The calculations used GFN1-xTB as implemented in tblite 0.8.0. They were carried out for 8 crystals that contain tin. The table gives the resulting minimum optical phonon frequency and estimated Vickers hardness.

```
crystal          min. optical phonon at Γ (cm⁻¹)  estimated Vickers hardness (GPa)
Si5SnN8 (R-3m)                            184.31                             26.21
Si5SnN8 (F-43m)                           169.42                             19.95
Si4SnC5 (Imm2)                            130.03                             18.29
Si3Sn (R-3m)                               52.04                              4.93
Si5Ge3Sn2 (Cm)                             39.36                              5.28
Si2Sn (I-4m2)                              37.41                              4.45
Si5Ge5Sn2 (Cm)                             29.98                              5.04
Si5Sn3 (Pm)                                26.06                              4.33
```

The estimated Vickers hardness ranges from 4.33 GPa for Si5Sn3 to 26.21 GPa for Si5SnN8 (R-3m). Crystals with a higher minimum optical phonon frequency mostly have a higher estimated Vickers hardness as well. Compare Si3Sn with Si5Ge3Sn2. Si3Sn has the higher minimum optical phonon frequency of the two, 52.04 cm⁻¹ against 39.36 cm⁻¹. Its estimated Vickers hardness is still lower, 4.93 GPa against 5.28 GPa. This pair is an exception.